Below are the formation energy and mean nearest-neighbour distance of 17 crystals that contain phosphorus. They were calculated, not measured. The method was PBEsol, and the program was CP2K. The column of mean atomic mass was not calculated. It is derived from each formula.

```
crystal	structure	formation energy (eV/atom)	mean nearest-neighbour distance (Å)	mean atomic mass (u)
Cd2P2O7	C2/m	-1.923	1.67	36.25
YPO4	I4_1/amd	-3.049	1.68	30.65
Al2B3PN4	Imm2	-0.890	1.75	17.34
K2BaMgP2O8	P-3m1	-2.619	1.84	30.70
LuPt4P2	P4_2/mnm	-0.769	2.42	145.32
Ga4SbAs2P	Pm	-0.234	2.45	72.68
AlGa3In6P10	C2	-0.290	2.47	61.74
CoW4P	P4/mcc	-0.152	2.48	137.54
TaP	NiAs type	-0.983	2.52	105.96
Ga4Sb3P	Amm2	-0.139	2.53	84.39
GaInSbP	Pmm2	-0.139	2.53	84.32
AlIn3As3P	R3m	-0.254	2.54	78.40
AlIn3Sb2P2	Pmm2	-0.146	2.60	84.61
In6SbAs3P2	P3m1	-0.140	2.63	91.45
HfAlTlP2	P-4m2	-0.247	2.63	94.36
Na6PN	P-6m2	0.036	2.64	22.87
In4Sb2AsP	Pm	-0.122	2.66	101.09
```

No crystal in the table exceeds the mean nearest-neighbour distance of In4Sb2AsP, which is 2.66 Å. None falls below that of Cd2P2O7, which is 1.67 Å. Where the formation energy is higher, the mean nearest-neighbour distance is mostly larger too.

An exception appears with Ga4Sb3P and HfAlTlP2. With -0.139 eV/atom, Ga4Sb3P has the higher formation energy, while HfAlTlP2 has -0.247 eV/atom. The mean nearest-neighbour distance of Ga4Sb3P, 2.53 Å, is smaller than the 2.63 Å of HfAlTlP2. The tendency also fails for Ga4SbAs2P relative to TaP. Here Ga4SbAs2P is the crystal with the higher formation energy, -0.234 eV/atom as opposed to -0.983 eV/atom. Its mean nearest-neighbour distance, however, is smaller than that of TaP, with 2.45 Å as opposed to 2.52 Å. These calculations do not show whether every crystal here can be made. Some of them exist only on paper.